The values of transverse speed of sound, Young's modulus and mean nearest-neighbour distance in this table are calculated, not measured. They come from PET-OMAD-S runs in UPET for 13 crystals that contain palladium.

| crystal | transverse speed of sound (km/s) | Young's modulus (GPa) | mean nearest-neighbour distance (Å) |
|---|---|---|---|
| Pd3Mo2 (Cmcm) | 2.819 | 244.65 | 2.7153 |
| Pd5Mo (P-62m) | 2.453 | 195.20 | 2.7110 |
| Pd2SiGe (P2_1/c) | 2.434 | 136.76 | 2.4537 |
| Pd6SiGe2 (P-6) | 2.092 | 124.82 | 2.4834 |
| Li3ScPd4 (Im-3m) | 2.129 | 88.36 | 2.6289 |
| In2PdPt (C2/m) | 1.470 | 75.19 | 2.7803 |
| Mg4AgPd3Sb4 (P-43m) | 2.027 | 73.57 | 2.7218 |
| PdTe (NiAs type) | 1.617 | 67.21 | 2.7876 |
| LaPdPb2 (P4/mmm) | 1.373 | 55.52 | 3.2612 |
| PdSeS (P2_13) | 1.689 | 53.51 | 2.3283 |
| CaPd (CsCl type) | 1.790 | 50.82 | 3.0027 |
| AuPdPb4 (I422) | 1.084 | 42.40 | 2.9748 |
| Pd2TeSe (P-6m2) | 1.244 | 39.84 | 2.7002 |

Where the transverse speed of sound is higher, the Young's modulus is mostly higher too. Compare CaPd with In2PdPt. The transverse speed of sound of CaPd is higher, at 1.790 km/s versus 1.470 km/s. Its Young's modulus, at 50.82 GPa versus 75.19 GPa, is lower all the same. The transverse speed of sound is highest for Pd3Mo2, with 2.819 km/s. It is lowest for AuPdPb4, with 1.084 km/s.